### Computed maximum shift of a host atom, outward shift of the neighbours and maximum gap near the Fermi level, point defects in crystals that contain lead

The maximum shift of a host atom, outward shift of the neighbours and maximum gap near the Fermi level shown here were calculated for 9 point defects in crystals that contain lead with the unnamed plane-wave code at the PBE level.

```
crystal        crystal structure                                                     defect  max. shift of a host atom (Å)  mean outward shift of neighbours (Å)  max. gap near the Fermi level (eV)
Sn3PbO8                     Cmmm                 Sn vacancy (site 2 of 2), cell of 23 atoms                           0.10                                  0.07                               0.208
Pb4TeSeS2                   P2/m  Pb vacancy (next to 3 S, 2 Se and 1 Te), cell of 31 atoms                           0.28                                  0.12                               0.637
Pb7SeS6                     C2/m                 Pb vacancy (site 4 of 4), cell of 27 atoms                           0.18                                  0.15                               0.770
Zn3Cd2PbSe6                   Cm                 Cd vacancy (site 2 of 2), cell of 35 atoms                           1.16                                 -0.40                               0.784
ZrTiPb2O6                   Pmm2        O vacancy (next to 1 Ti and 1 Zr), cell of 29 atoms                           0.30                                  0.07                               1.215
ZrTi2Pb3O9                  Cmm2                 O vacancy (next to 1 Ti), cell of 29 atoms                           0.36                                  0.13                               1.344
TaNbAl2Pb4O12             I4/mmm        O vacancy (next to 1 Al and 1 Nb), cell of 39 atoms                           0.19                                  0.18                               1.350
PbO                            –                        Pb vacancy, sheet, cell of 35 atoms                           0.36                                  0.35                               2.364
YTaPb2O6                    Amm2                               Pb vacancy, cell of 29 atoms                           0.69                                  0.41                               2.538
```

No crystal in the table exceeds the maximum gap near the Fermi level of the Pb vacancy in YTaPb2O6, 2.538 eV, and none falls below that of the Sn vacancy in Sn3PbO8, 0.208 eV. A larger maximum gap near the Fermi level tends to come with a larger outward shift of the neighbours. The trend does not always hold. The Cd vacancy in Zn3Cd2PbSe6 has a larger maximum gap near the Fermi level than the Pb vacancy in Pb4TeSeS2 (0.784 eV against 0.637 eV), yet its outward shift of the neighbours is smaller: -0.40 Å compared with 0.12 Å. Crystals that contain selenium, 3 in number, average 0.730 eV in maximum gap near the Fermi level, compared with 1.503 eV for the rest.